Calculated mean nearest-neighbour distances of crystals that contain arsenic

Listed here are mean nearest-neighbour distances for 10 crystals that contain arsenic. The values were obtained from calculations with optB88-vdW in VASP 6.6.1. Values of mean atomic mass are taken from the formula and were not calculated.

```json
[
  {"crystal": "Al2InAsN2", "structure": "P3m1", "mean nearest-neighbour distance (Å)": 2.08, "mean atomic mass (u)": 45},
  {"crystal": "MgSiAs2", "structure": "I-42d", "mean nearest-neighbour distance (Å)": 2.45, "mean atomic mass (u)": 51},
  {"crystal": "Ga2AsN", "structure": "R3m", "mean nearest-neighbour distance (Å)": 2.11, "mean atomic mass (u)": 57},
  {"crystal": "Fe3As", "structure": "Cu3Au type", "mean nearest-neighbour distance (Å)": 2.61, "mean atomic mass (u)": 61},
  {"crystal": "Al3Ga3SbAs5", "structure": "P3m1", "mean nearest-neighbour distance (Å)": 2.50, "mean atomic mass (u)": 66},
  {"crystal": "ZrAsBr", "structure": "P3m1", "mean nearest-neighbour distance (Å)": 2.71, "mean atomic mass (u)": 82},
  {"crystal": "Ca2AuAs", "structure": "Heusler", "mean nearest-neighbour distance (Å)": 3.12, "mean atomic mass (u)": 88},
  {"crystal": "AlIn2SbAs2", "structure": "Imm2", "mean nearest-neighbour distance (Å)": 2.63, "mean atomic mass (u)": 88},
  {"crystal": "InAs", "structure": "zinc blende", "mean nearest-neighbour distance (Å)": 2.68, "mean atomic mass (u)": 95},
  {"crystal": "GaInSbAs", "structure": "P3m1", "mean nearest-neighbour distance (Å)": 2.59, "mean atomic mass (u)": 95}
]
```

Ca2AuAs shows the largest mean nearest-neighbour distance of the table and Al2InAsN2 the smallest. Where the mean atomic mass is higher, the mean nearest-neighbour distance is usually larger too. An exception is seen for GaInSbAs and ZrAsBr: GaInSbAs has the higher mean atomic mass of the two (95 u against 82 u), yet its mean nearest-neighbour distance is smaller (2.59 Å against 2.71 Å).